### On the density of states near the Fermi level, maximum zone-centre phonon frequency without LO shift and minimum optical phonon frequency of crystals of space group R3m

The table lists the density of states near the Fermi level, maximum zone-centre phonon frequency without LO shift and minimum optical phonon frequency of 10 crystals of space group R3m, calculated with PBE in VASP.

```
crystal      DOS within 0.2 eV of the Fermi level (states/eV per atom)  max. phonon at Γ, no LO shift (cm⁻¹)  min. optical phonon at Γ (cm⁻¹)
NbVBC                                                             0.49                                 689.9                           199.49
TiMoN                                                             0.57                                 570.8                           191.28
WSiC2                                                             0.40                                 765.4                           136.46
TaNbMo3                                                           0.53                                 237.2                           165.30
InAuTeSe                                                          0.23                                 154.5                            27.80
GaInSbP                                                           0.16                                 315.3                            49.07
Si3C                                                              0.19                                 700.7                           149.22
AlGaPN                                                            0.16                                 653.1                           116.41
Ga2In3Sb4As                                                       0.07                                 221.6                            25.52
NaZrS2                                                            0.41                                 329.3                           124.89
```

With 0.57 states/eV per atom, TiMoN has the highest density of states near the Fermi level of all, while the density of states near the Fermi level of Ga2In3Sb4As, 0.07 states/eV per atom, is the lowest in the table. As a tendency, the density of states near the Fermi level is higher in those crystals whose minimum optical phonon frequency is higher.

Compare Si3C and NaZrS2: the first has the higher minimum optical phonon frequency, 149.22 cm⁻¹ against 124.89 cm⁻¹, but its density of states near the Fermi level is lower, 0.19 states/eV per atom against 0.41 states/eV per atom. Likewise, AlGaPN has the higher minimum optical phonon frequency when compared with InAuTeSe (116.41 cm⁻¹ against 27.80 cm⁻¹), but the density of states near the Fermi level of AlGaPN, 0.16 states/eV per atom, is lower than that of InAuTeSe, 0.23 states/eV per atom. Averaged over the 3 crystals that contain gallium, the density of states near the Fermi level is 0.13 states/eV per atom. Over the remaining crystals it is 0.40 states/eV per atom.

Some of these crystals exist only on paper, and calculations of this kind do not reveal which of them can be made.